# Computed values: band gaps of crystals that contain hafnium

Below you will find 7 crystals that contain hafnium. Their band gaps were calculated with r2SCAN, and VASP was the program used. For the geometry, the structures were taken as relaxed earlier with r2SCAN+rVV10. The mean atomic mass in the table is not a calculated result. It follows directly from the chemical formula.

| crystal | mean atomic mass (u) | band gap (eV) |
|---|---|---|
| HfSiC2 (P-6m2) | 57.6 | 0.00 |
| HfTi2GeSe8 (Pmm2) | 81.6 | 0.00 |
| HfSi3Ge2C2 (P3m1) | 54.0 | 0.00 |
| HfPtSe4 (C2/m) | 114.9 | 0.20 |
| Hf2TiS6 (P-31m) | 66.4 | 0.84 |
| HfPtS4 (P2/m) | 83.6 | 0.98 |
| HfTi2GeO8 (Pmm2) | 39.6 | 2.77 |

Within this table, knowing the mean atomic mass of a crystal does not help to predict its band gap in any clear way.